# Values of elastic constant C44 and minimum optical phonon frequency for crystals of space group P3m1

We calculated the elastic constant C44 and minimum optical phonon frequency of 17 crystals of space group P3m1 with SevenNet-0, using SevenNet, and collected the results in this table.

```
crystal      C44 (GPa)  min. optical phonon at Γ (cm⁻¹)
ZrHfSnO6        140.97                               86
VW7N8            87.39                               38
CrFe8W3          63.39                               80
Ni2RhMo          46.03                               64
MnCo9PtRu        44.40                               72
Al2NiCu          32.43                               99
Be3HgS4          27.01                               41
Al2Ga4AsN5       23.01                               45
FeCoNi           21.62                               78
AlGa2SbP2        20.54                               53
Zn3HgO4          18.46                               24
In3TlAs4         13.64                               28
Zn2HgTe2Se       11.89                               27
Co7Ag2Sn2Bi      10.03                               30
AlAuTe2           8.21                               34
Hg3TeS2           6.90                               18
Si3GeSn2          2.12                               29
```

The minimum optical phonon frequency and the elastic constant C44 mostly move together, so a higher minimum optical phonon frequency usually means a higher elastic constant C44. Not every pair fits. The minimum optical phonon frequency of FeCoNi is higher than that of VW7N8 (78 cm⁻¹ against 38 cm⁻¹), and still the elastic constant C44 of FeCoNi is lower (21.62 GPa against 87.39 GPa). The mean minimum optical phonon frequency is 80 cm⁻¹ across the 3 crystals that contain nickel, compared with 43 cm⁻¹ across the others.